We worked through 13 crystals of two elements in VASP, computing the maximum zone-centre phonon frequency without LO shift and mean nearest-neighbour distance of each with r2SCAN+rVV10, and the results went into the table below.

| crystal | structure | max. phonon at Γ, no LO shift (cm⁻¹) | mean nearest-neighbour distance (Å) |
|---|---|---|---|
| TiS3 | P2_1/m | 570.1 | 2.2424 |
| AgMo3 | Cu3Au type | 241.6 | 2.8071 |
| BP | P-6m2 | 987.6 | 1.8469 |
| CoSi2 | fluorite | 354.6 | 2.2978 |
| Se2C | rutile | 1304.7 | 1.6944 |
| VS2 | CdI2 type | 449.0 | 2.3400 |
| PbSe | P4/nmm | 111.8 | 2.9723 |
| AlCo | CsCl type | 354.6 | 2.4386 |
| CuBr | P4/nmm | 170.9 | 2.4979 |
| InSe | C2/m | 220.4 | 2.6800 |
| CuI | P4/nmm | 148.1 | 2.6442 |
| HfSe2 | CdI2 type | 221.7 | 2.6658 |
| VSe2 | P6_3/mmc | 351.8 | 2.4943 |

The highest maximum zone-centre phonon frequency without LO shift in the table belonged to Se2C (1304.7 cm⁻¹), and the lowest maximum zone-centre phonon frequency without LO shift belonged to PbSe (111.8 cm⁻¹). Crystals whose maximum zone-centre phonon frequency without LO shift was higher usually had a mean nearest-neighbour distance that was smaller, with some exceptions. One exception was AgMo3 against CuBr. AgMo3 had the higher maximum zone-centre phonon frequency without LO shift (241.6 cm⁻¹ against 170.9 cm⁻¹), yet its mean nearest-neighbour distance was larger, 2.8071 Å against 2.4979 Å.